The band gap, electron affinity and ionisation energy shown here for 12 films with (100) faces were not measured but calculated, with PBEsol as implemented in GPAW 26.7.0.

```
crystal	crystal structure	film	band gap (eV)	electron affinity (eV)	ionisation energy (eV)
KC(100)	Immm	11.7 Å	2.98	0.87	3.9
ZrO2(100)	–	9 Å, Zr at the surface	3.02	2.14	5.2
MgSiN2(100)	Pna2_1	13.2 Å	2.31	2.55	4.9
KLiZnS2(100)	I-4m2	5.9 Å	1.38	3.14	4.5
Cd2PbS3(100)	Imm2	8.4 Å	1.74	3.37	5.1
In3AsP2(100)	I-4m2	8.4 Å	1.08	4.01	5.1
ZnO(100)	P4_2/mnm	5.5 Å	1.38	4.09	5.5
Ga3Sb2As(100)	I-4m2	8.4 Å	0.45	4.14	4.6
ScInO3(100)	C2/m	11.5 Å	2.06	4.14	6.2
Al3BiAs2(100)	I-4m2	8.3 Å	0.39	4.23	4.6
Al6SbAs2P3(100)	C2	12.0 Å	0.80	4.50	5.3
SnO2(100)	rutile	9.5 Å	1.65	6.44	8.1
```

In most cases, a larger band gap was accompanied by a smaller electron affinity. An exception to this tendency was ScInO3(100): its band gap was larger than that of KLiZnS2(100) (2.06 eV against 1.38 eV), yet its electron affinity was larger (4.14 eV against 3.14 eV). The largest electron affinity in the table was found for SnO2(100) (6.44 eV), the smallest for KC(100) (0.87 eV).